The table below lists defect formation energy, outward shift of the neighbours and maximum shift of a host atom for 15 manganese vacancies, all calculated at the PET-OMat-S level with UPET 0.3.1.

```
crystal,crystal structure,defect,defect formation energy (eV),mean outward shift of neighbours (Å),max. shift of a host atom (Å)
MnAuSn,half-Heusler,"Mn vacancy, cell of 23 atoms",0.54,0.02,0.02
MnNi2Si,Heusler,"Mn vacancy, cell of 31 atoms",0.68,-0.11,0.11
BaMn2As2,I4/mmm,"Mn vacancy, cell of 24 atoms",0.75,-0.15,0.18
MnNiP,P-62m,"Mn vacancy, cell of 26 atoms",0.77,-0.02,0.04
Mn3Ga,I4/mmm,"Mn vacancy (site 1 of 2), cell of 31 atoms",1.31,-0.03,0.11
MnFeNiPt,P4mm,"Mn vacancy, cell of 31 atoms",1.32,-0.04,0.13
MnInNi2,Heusler,"Mn vacancy, cell of 31 atoms",1.48,0.05,0.05
Mn3W3C,Fd-3m,"Mn vacancy (12-fold site), cell of 27 atoms",1.83,-0.01,0.08
Mn2RuSi,F-43m,"Mn vacancy (next to 4 Mn and 4 Ru), cell of 31 atoms",1.90,-0.02,0.04
Mn2GaCo4Si,R-3m,"Mn vacancy, cell of 31 atoms",1.93,-0.01,0.04
MnCo4Ni3,P-4m2,"Mn vacancy, cell of 31 atoms",1.97,-0.06,0.10
MnPt3,Cu3Au type,"Mn vacancy, cell of 31 atoms",2.08,-0.03,0.03
MnPt5P,P4/mmm,"Mn vacancy, cell of 27 atoms",2.14,-0.02,0.03
MnRu3,P6_3/mmc,"Mn vacancy, cell of 23 atoms",2.63,-0.01,0.04
TaMnB4,R3m,"Mn vacancy, +1% biaxial strain in the (0001) plane, cell of 23 atoms",2.75,-0.03,0.08
```

Where the maximum shift of a host atom is larger, the outward shift of the neighbours is usually smaller. The trend does not hold for the Mn vacancy in Mn3W3C and the Mn vacancy in MnPt3. Although the Mn vacancy in Mn3W3C has the larger maximum shift of a host atom (0.08 Å against 0.03 Å), its outward shift of the neighbours is larger: -0.01 Å against -0.03 Å. Another exception concerns the Mn vacancy in MnInNi2 and the Mn vacancy in MnPt5P. With 0.05 Å against 0.03 Å, the Mn vacancy in MnInNi2 has the larger maximum shift of a host atom of the two, but its outward shift of the neighbours (0.05 Å) is larger than that of the Mn vacancy in MnPt5P (-0.02 Å). Ranked by maximum shift of a host atom, the Mn vacancy in BaMn2As2 stands at the top with 0.18 Å and the Mn vacancy in MnAuSn at the bottom with 0.02 Å. Here the defects carry no charge, and the energies assume exchange of atoms with the pure elements.